For 9 crystals of two elements we give the shortest interatomic distance and formation energy. All values were computed with PBEsol using the unnamed code.

<table>
<tr><th>crystal</th><th>structure</th><th>shortest distance (Å)</th><th>formation energy (eV/atom)</th></tr>
<tr><td>PbTe</td><td>zinc blende</td><td>3.12</td><td>-0.08</td></tr>
<tr><td>BaO</td><td>zinc blende</td><td>2.54</td><td>-2.53</td></tr>
<tr><td>TaC</td><td>rock salt</td><td>2.22</td><td>-0.68</td></tr>
<tr><td>CoGe</td><td>C2/m</td><td>2.35</td><td>-0.29</td></tr>
<tr><td>FeSi2</td><td>P4/mmm</td><td>2.33</td><td>-0.51</td></tr>
<tr><td>Nb2O5</td><td>C2/c</td><td>1.80</td><td>-2.70</td></tr>
<tr><td>LiF</td><td>zinc blende</td><td>1.87</td><td>-2.92</td></tr>
<tr><td>Na3Bi</td><td>P6_3/mmc</td><td>3.13</td><td>-0.39</td></tr>
<tr><td>ScAg</td><td>CsCl type</td><td>2.93</td><td>-0.30</td></tr>
</table>

The extremes of formation energy are PbTe with -0.08 eV/atom and LiF with -2.92 eV/atom. The formation energy and the shortest interatomic distance tend to rise together. Compare CoGe with Na3Bi: the formation energy is -0.29 eV/atom and -0.39 eV/atom respectively, so CoGe has the higher formation energy, yet its shortest interatomic distance is smaller (2.35 Å against 3.13 Å). Likewise, FeSi2 and BaO do not follow the pattern. FeSi2 has the higher formation energy, -0.51 eV/atom against -2.53 eV/atom. Its shortest interatomic distance, however, is smaller than the one obtained for BaO: 2.33 Å compared with 2.54 Å.